# Band gap and effective hole mass calculated for crystals of space group I-4

For 7 crystals of space group I-4, the band gap and effective hole mass were obtained from MS1 calculations carried out in VASP, and the results are compiled below. The mean atomic mass column is determined by the formula of each crystal, not by the calculations.

```
crystal     band gap (eV)  mean atomic mass (u)  hole mass (mₑ)
Si9C                1.271                  26.5           0.388
Si9Ge               1.135                  32.5           0.251
Si9Sn               1.124                  37.1           0.255
Cd2SiGeP4           1.801                  56.2           0.308
Be2SiSnAs4          1.010                  58.1           0.212
MgGa2Se4            2.420                  68.5           0.912
MgGa2Te4            1.824                  96.3           0.339
```

With 0.912 mₑ, the effective hole mass of MgGa2Se4 is the largest in the set. The smallest effective hole mass, 0.212 mₑ, is calculated for Be2SiSnAs4. As a general tendency, crystals whose band gap is larger also have a larger effective hole mass. This tendency is not followed by Si9Ge and Si9Sn. Although the band gap of Si9Ge is larger (1.135 eV against 1.124 eV), its effective hole mass of 0.251 mₑ is smaller than the 0.255 mₑ of Si9Sn.